This report covers 11 films that contain cadmium. Their mean nearest-neighbour distance, band gap and electron affinity were obtained from PBEsol calculations carried out with VASP 6.6.1.

| crystal | crystal structure | film | mean nearest-neighbour distance (Å) | band gap (eV) | electron affinity (eV) |
|---|---|---|---|---|---|
| Zn2CdO3(010) | Imm2 | 20.0 Å | 1.98 | 0.46 | 5.66 |
| ZnCdO2(11-20) | R3m | 6.7 Å | 1.96 | 0.89 | 4.89 |
| CdSiN2(11-20) | R3m | 9.4 Å | 1.82 | 0.38 | 4.69 |
| Cd2AsCl(11-20) | P3m1 | 8.8 Å | 2.55 | 0.69 | 4.50 |
| MgZn3Cd2S6(10-10) | P31m | 11.7 Å | 2.33 | 2.25 | 3.93 |
| ZnCdTeSe(11-20) | P3m1 | 8.5 Å | 2.52 | 1.57 | 3.90 |
| HgCdTe2(110) | Pmc2_1 | 4.0 Å | 2.75 | 1.32 | 3.86 |
| ZnCd4Te4Se(11-20) | R3m | 6.7 Å | 2.67 | 1.49 | 3.83 |
| CaCd2Sb2(10-11) | – | 7 Å, Ca at the surface | 2.92 | 0.65 | 3.81 |
| MgCd2Se3(100) | I-4m2 | 4.3 Å | 2.54 | 2.15 | 3.77 |
| CdTe(11-20) | wurtzite | 9.2 Å | 2.76 | 1.66 | 3.76 |

A smaller electron affinity is usually found in the crystals with a larger mean nearest-neighbour distance, although not in every case. The tendency does not hold for HgCdTe2(110) and MgCd2Se3(100). The mean nearest-neighbour distance of HgCdTe2(110) is larger, 2.75 Å compared with 2.54 Å, but its electron affinity, 3.86 eV, is larger than that of MgCd2Se3(100), 3.77 eV.